**Table of computed density and lattice parameter a for crystals of space group F-43m that contain oxygen**

We report the density and lattice parameter a of 12 crystals of space group F-43m that contain oxygen. Every value results from a calculation with PET-OMat-S in UPET.

```
crystal	density (g/cm³)	a (Å)
Li5PO	1.32	7.44
Mg4TeO7	3.43	8.68
MgCr4O8	3.99	8.43
ZnFe5O8	4.97	8.58
SrCaNbFeO6	5.02	7.90
KSrLaWO6	5.65	8.62
SrCaTaFeO6	6.24	7.89
SrCaCrReO6	6.31	7.86
NaLaTaFeO6	6.82	7.84
CoCuRh4O8	6.95	8.58
BaSrNiWO6	7.02	8.11
CaTaFePbO6	7.77	7.91
```

The lattice parameter a ranges from 7.44 Å for Li5PO to 8.68 Å for Mg4TeO7. No systematic connection between density and lattice parameter a appears in these data.